Exercise: comparing gap between filled and empty levels and maximum atomic spin moment across point defects in crystals that contain bismuth

The following table collects the gap between filled and empty levels and maximum atomic spin moment for 6 point defects in crystals that contain bismuth. Every entry comes from a calculation with HSE06@PBE in GPAW. Keep in mind that the geometries come from an earlier relaxation with r2SCAN+D3(BJ).

\begin{tabular}{lrrrr}
\hline
crystal & crystal structure & defect & gap between filled and empty levels (eV) & max. spin moment of an atom (μB) \\
\hline
Hg3Bi2S2Cl8 & C2/m & 16.7\% Pb & 0.65 & 0.16 \\
BiSeI & Pnma & Te-doped, cell of 24 atoms & 0.68 & 0.29 \\
BiSCl & Pnma & Bi vacancy, cell of 23 atoms & 0.69 & 0.13 \\
BiBr3 & C2/m & Sn-doped, cell of 32 atoms & 0.75 & 0.21 \\
BiSI & Pnma & Se-doped, cell of 24 atoms & 0.90 & 0.31 \\
BiSBr & Pnma & S-on-Br antisite, cell of 24 atoms & 1.10 & 0.38 \\
\hline
\end{tabular}

The gap between filled and empty levels ranges from 0.65 eV for Hg3Bi2S2Cl8 with 16.7% Pb up to 1.10 eV for the S-on-Br antisite in BiSBr. There is a clear tendency here: where the maximum atomic spin moment is larger, the gap between filled and empty levels is usually larger too. A departure from this is found for Hg3Bi2S2Cl8 with 16.7% Pb and the Bi vacancy in BiSCl. Although the maximum atomic spin moment of Hg3Bi2S2Cl8 with 16.7% Pb is larger (0.16 μB versus 0.13 μB), its gap between filled and empty levels is smaller (0.65 eV versus 0.69 eV).